### Table of effective electron mass, band gap and density for crystals of space group Ima2

All values in the table were calculated with PBE using the unnamed plane-wave code. They cover the effective electron mass, band gap and density of 6 crystals of space group Ima2.

| crystal | electron mass (mₑ) | band gap (eV) | density (g/cm³) |
|---|---|---|---|
| Ca2Sc2O5 | 0.6 | 3.654 | 3.33 |
| Cs2BaSi4 | 1.1 | 1.175 | 3.40 |
| K2MnPI | 1.2 | 0.344 | 2.80 |
| K2NaAlAsP | 0.2 | 1.243 | 2.41 |
| Ca2In2O5 | 0.3 | 1.020 | 4.92 |
| K2BaSi4 | 0.8 | 1.171 | 2.52 |

The highest density belongs to Ca2In2O5 and the lowest density to K2NaAlAsP. There is no clear relation between density and band gap in this table. Compared with measurement, PBE band gaps are usually too small.